We ran PBE calculations in GPAW for 6 films that contain boron, and the table gives their work function and mean nearest-neighbour distance.

```
crystal          crystal structure                    film  work function (eV)  mean nearest-neighbour distance (Å)
FeCoB2(010)                   Amm2                   8.6 Å                 4.7                                1.941
VB(110)                          –   8 Å, V at the surface                 4.3                                2.100
V3Mo2B10(11-20)                  –  8 Å, Mo at the surface                 5.1                                1.896
BP(11-20)                     R-3m                   4.8 Å                 5.4                                1.798
Co2MoB4(001)                  Immm                   6.2 Å                 5.0                                1.937
Mn3BP2(100)                      –   8 Å, B at the surface                 4.8                                2.171
```

No crystal here exceeds the mean nearest-neighbour distance of Mn3BP2(100), which is 2.171 Å, and none falls below that of BP(11-20), which is 1.798 Å. Crystals with a larger mean nearest-neighbour distance mostly have a smaller work function. Mn3BP2(100) and FeCoB2(010) go against this. The mean nearest-neighbour distance is 2.171 Å for Mn3BP2(100) and 1.941 Å for FeCoB2(010), while the work function is 4.8 eV for Mn3BP2(100) and 4.7 eV for FeCoB2(010), so Mn3BP2(100) has the larger work function despite its larger mean nearest-neighbour distance.